Listed here are 10 crystals of three elements together with their bulk modulus, maximum zone-centre phonon frequency without LO shift and shear modulus. The values were computed with PET-OMAD-S in UPET 0.3.1.

```
crystal	structure	bulk modulus (GPa)	max. phonon at Γ, no LO shift (cm⁻¹)	shear modulus (GPa)
SrAgO2	P4/mmm	99.0	563	47
AlGa4P5	I-4m2	79.1	449	44
Li2ScAg2	C2/m	53.8	405	21
Mg5Se2S3	I-4m2	51.6	374	15
AlNiCu2	P2/m	150.3	336	55
AlTlSb2	P-4m2	44.0	292	19
AlCu2Ag2	I4mm	121.1	279	30
Zn3Te2Se	P3m1	52.9	215	25
Ca2GaPb	Amm2	35.7	178	23
Hf4InAg	C2/m	105.2	167	29
```

In general, the bulk modulus is higher where the shear modulus is higher. Against the tendency, SrAgO2 shows a higher shear modulus than AlCu2Ag2 (47 GPa against 30 GPa) together with a lower bulk modulus (99.0 GPa against 121.1 GPa). Of all entries, AlNiCu2 has the highest bulk modulus (150.3 GPa) and Ca2GaPb the lowest (35.7 GPa).